Calculated values of density and volume per atom are given below for 18 crystals of space group C2/m. All calculations used LDA and were run in GPAW 26.7.0.

| crystal | density (g/cm³) | volume per atom (Å³) |
|---|---|---|
| Ta3WC4 | 15.27 | 10.533 |
| AlCu3Rh2O6 | 6.70 | 10.736 |
| Mn2P2O7 | 3.87 | 11.079 |
| CaMg2C3N6 | 2.53 | 11.402 |
| TiO2 | 3.82 | 11.557 |
| Nb6C5 | 7.99 | 11.660 |
| Lu2Si2O7 | 6.38 | 12.263 |
| CoNi3Si8 | 5.06 | 12.561 |
| W3Si4Ge2 | 10.94 | 13.649 |
| TiNbSi4 | 4.98 | 14.063 |
| CeYCo4Si4 | 6.77 | 14.154 |
| TaAs2 | 10.57 | 17.317 |
| Hf3Se2S4 | 7.01 | 21.640 |
| Si5Sn | 3.31 | 21.654 |
| ZrHf3Se8 | 7.38 | 23.605 |
| BaMg2BiAs | 5.41 | 28.865 |
| Sb4Te5Se | 6.75 | 29.622 |
| K2ICl | 3.00 | 33.233 |

- No clear trend links density with volume per atom across these crystals.
- Density equals the mean atomic mass divided by the volume per atom. With mass in u and volume in Å³, multiplying by 1.6605 gives g/cm³.
- The largest volume per atom belongs to K2ICl (33.233 Å³) and the smallest to Ta3WC4 (10.533 Å³).